**Distance to the site's neighbours and density of states near the Fermi level of point defects in crystals that contain copper**

Listed here are 11 point defects in crystals that contain copper with their distance to the site's neighbours and density of states near the Fermi level, calculated at the PBEsol level using the unnamed code.

| crystal | crystal structure | defect | mean distance to neighbours (Å) | DOS within 0.4 eV of the Fermi level (states/eV per atom) |
|---|---|---|---|---|
| YMgCu | P-62m | 11.1% Lu | 3.119 | 0.84 |
| Ti2Cu | I4/mmm | Ni-doped, cell of 27 atoms | 2.733 | 0.73 |
| ZnAlCu12Bi2 | P-6m2 | 25% Pb | 2.727 | 0.31 |
| CoCuSn4 | P4/mmm | Fe-doped, cell of 24 atoms | 2.649 | 0.52 |
| Cu3Pd | Cu3Au type | 16.7% Au | 2.641 | 0.35 |
| Al5NiCu2Ag2 | Cm | Zn-doped, cell of 30 atoms | 2.585 | 0.26 |
| La2Al7Cu | P4mm | Ag-doped, cell of 40 atoms | 2.564 | 0.38 |
| LaGa3Cu | I4mm | Ag-doped, cell of 25 atoms | 2.544 | 0.32 |
| CaCu2O3 | Pmmn | Sr-doped, cell of 48 atoms | 2.506 | 0.27 |
| Al3Cu2 | P-3m1 | Si-doped, cell of 30 atoms | 2.455 | 0.28 |
| GaCuTe2 | R3m | 25% P | 2.381 | 0.27 |

Where one crystal has a larger distance to the site's neighbours than another, its density of states near the Fermi level is in most cases higher too. Compared with Ag-doped La2Al7Cu, ZnAlCu12Bi2 with 25% Pb has a larger distance to the site's neighbours, 2.727 Å against 2.564 Å. Its density of states near the Fermi level, however, is lower: 0.31 states/eV per atom for ZnAlCu12Bi2 with 25% Pb and 0.38 states/eV per atom for Ag-doped La2Al7Cu. Zn-doped Al5NiCu2Ag2 and Si-doped Al3Cu2 form another exception. In my results the distance to the site's neighbours of Zn-doped Al5NiCu2Ag2 is 2.585 Å and that of Si-doped Al3Cu2 is 2.455 Å, making it the larger distance to the site's neighbours of the two. The density of states near the Fermi level of Zn-doped Al5NiCu2Ag2, however, is 0.26 states/eV per atom, which is lower than the 0.28 states/eV per atom found for Si-doped Al3Cu2. Although the distance to the site's neighbours is almost equal for Ni-doped Ti2Cu (2.733 Å) and ZnAlCu12Bi2 with 25% Pb (2.727 Å), the density of states near the Fermi level is 0.73 states/eV per atom for Ni-doped Ti2Cu and 0.31 states/eV per atom for ZnAlCu12Bi2 with 25% Pb. Among these crystals, the distance to the site's neighbours reaches its maximum of 3.119 Å for YMgCu with 11.1% Lu and its minimum of 2.381 Å for GaCuTe2 with 25% P.